Computed band gaps of crystals of space group P6_3/mmc

I ran PBE0 calculations in Quantum ESPRESSO for 6 crystals of space group P6_3/mmc, and the table collects the resulting band gaps. For the structures themselves, a relaxation with PBEsol was done first, and these calculations start from it. Keep in mind that the average atomic mass is simply worked out from the formula and involves no calculation of the crystal.

```
crystal,mean atomic mass (u),band gap (eV)
Si,28.1,1.818
NaYO2,36.0,4.029
YAuO2,79.5,4.386
RbBr,82.7,5.878
CsCdBr3,97.0,4.668
CsBr,106.4,5.944
```

The band gap is largest for CsBr, with 5.944 eV, and smallest for Si, with 1.818 eV. In most cases, a crystal whose mean atomic mass is higher also has a band gap that is larger. CsCdBr3 goes against this. Its mean atomic mass is higher than that of RbBr (97.0 u against 82.7 u), yet its band gap is smaller (4.668 eV against 5.878 eV).